Calculations with PET-OMat-S in UPET give the formation energy and mean nearest-neighbour distance of 8 crystals that contain aluminium, collected in the table below.

| crystal | structure | formation energy (eV/atom) | mean nearest-neighbour distance (Å) |
|---|---|---|---|
| Y2Sc2AlN5 | R3m | −1.6297 | 2.28 |
| Al4Ni | I4/mmm | −0.2428 | 2.63 |
| YScAlN3 | I4mm | −1.4446 | 2.07 |
| Al4CoNi2Ir | Pmmm | −0.7015 | 2.50 |
| Mn3Al | I4/mmm | −0.1616 | 2.56 |
| NbMn2Al | Heusler | −0.2821 | 2.60 |
| ZrAl2 | P6/mmm | −0.4420 | 2.70 |
| Sc2AlN3 | R3 | −1.6024 | 2.01 |

As a rule, mean nearest-neighbour distance and formation energy rise together in this table. Not every pair fits. With a mean nearest-neighbour distance of 2.70 Å, ZrAl2 is ahead of Mn3Al at 2.56 Å, but its formation energy of −0.4420 eV/atom is lower than the −0.1616 eV/atom of Mn3Al. ZrAl2 tops the list for mean nearest-neighbour distance with 2.70 Å, while Sc2AlN3 comes last with 2.01 Å.